This table holds calculated formation energies for 12 crystals of space group P-3m1. The method was PBE+D3(BJ), run in GPAW. Bear in mind that the mean atomic mass is not a computed value. The formula fixes it.

| crystal | formation energy (eV/atom) | mean atomic mass (u) |
|---|---|---|
| HfVS4 | -1.265 | 60 |
| Nb2SeS3 | -1.097 | 60 |
| ZrTaS4 | -1.390 | 67 |
| NbWS4 | -1.059 | 67 |
| Nb2Se3S | -0.935 | 76 |
| Ti3TaSe8 | -1.044 | 80 |
| Hf5Se2S8 | -1.627 | 87 |
| ReWSe2S2 | -0.504 | 99 |
| CdB2I8 | -0.285 | 104 |
| Pt3Se4S2 | -0.385 | 107 |
| Hf2Pt3Se8S2 | -0.814 | 109 |
| TiSnTe4 | -0.370 | 113 |

On the whole, a crystal with a higher formation energy also has a higher mean atomic mass. This is a tendency, not a law. NbWS4 and Hf5Se2S8 break the pattern. With -1.059 eV/atom against -1.627 eV/atom, NbWS4 has the higher formation energy. Its mean atomic mass of 67 u is lower than the 87 u of Hf5Se2S8. The same happens with Nb2SeS3 and ZrTaS4. Of the two, Nb2SeS3 has the higher formation energy: -1.097 eV/atom as against -1.390 eV/atom. But the mean atomic mass of Nb2SeS3 is lower than that of ZrTaS4, at 60 u as against 67 u. The formation energy ranges from -1.627 eV/atom for Hf5Se2S8 to -0.285 eV/atom for CdB2I8.